### Calculated surface energy and band gap: films that contain lead

Each row holds one of 20 films that contain lead. The columns give surface energy and band gap. The values come from calculations with PBE in SIESTA.

\begin{tabular}{lrrrr}
\hline
crystal & crystal structure & film & surface energy (J/m²) & band gap (eV) \\
\hline
Sn4PbTe4Se(110) & I4mm & 6.4 Å & 0.108 & 0.6 \\
Cs2PbCl6(110) & Fm-3m & 11.5 Å & 0.124 & 1.3 \\
SnPb2S3(110) & I4/mmm & 6.0 Å & 0.137 & 1.5 \\
Pb2TeS(110) & P4/mmm & 9.5 Å & 0.200 & 0.4 \\
Pb3TeSeS(010) & Imm2 & 9.5 Å & 0.214 & 0.9 \\
PbF2(111) & fluorite & 13.8 Å & 0.276 & 4.2 \\
WPb2(0001) & P6\_222 & 12.7 Å & 0.406 & 0.0 \\
CdPb3S4(11-20) & R-3m & 10.4 Å & 0.425 & 0.7 \\
SnPbSeS(11-20) & R3m & 6.4 Å & 0.435 & 0.5 \\
SiPb(10-10) & wurtzite & 15.3 Å & 0.530 & 0.0 \\
YTaPb2O6(010) & Amm2 & 12.4 Å & 0.577 & 2.5 \\
PtRhPb4(110) & Cmme & 10.1 Å & 0.583 & 0.0 \\
SiGe2Pb(11-20) & R3m & 8.5 Å & 0.592 & 0.0 \\
Pd2PbAs2(100) & P4/nmm & 8.8 Å & 0.599 & 0.0 \\
LiCuPb(11-20) & P6\_3/mmc & 4.7 Å & 0.678 & 0.0 \\
SiGePbC(11-20) & R3m & 7.7 Å & 0.787 & 0.0 \\
CaMn2Pb2(100) & I4/mmm & 9.0 Å & 0.820 & 0.0 \\
SrNb2PbO6(100) & I-42m & 5.7 Å & 0.994 & 0.0 \\
Zr2SiPb(100) & Pmn2\_1 & 4.0 Å & 1.205 & 0.0 \\
NbCoPb(110) & half-Heusler & 8.5 Å & 1.770 & 0.0 \\
\hline
\end{tabular}

- The table shows a tendency. As the band gap grows, the surface energy mostly falls.
- Compare YTaPb2O6(010) with Pb2TeS(110). The band gap of YTaPb2O6(010) is larger: 2.5 eV against 0.4 eV. The surface energy of YTaPb2O6(010) is higher: 0.577 J/m² against 0.200 J/m².
- The tendency also fails for PbF2(111) and Sn4PbTe4Se(110). PbF2(111) has the larger band gap, with 4.2 eV compared with 0.6 eV. Its surface energy of 0.276 J/m² is nonetheless higher than the value of 0.108 J/m² for Sn4PbTe4Se(110).
- The surface energy ranges from 0.108 J/m² for Sn4PbTe4Se(110) to 1.770 J/m² for NbCoPb(110).
- The 3 crystals that contain tellurium have a mean surface energy of 0.174 J/m². For the others the mean is 0.643 J/m².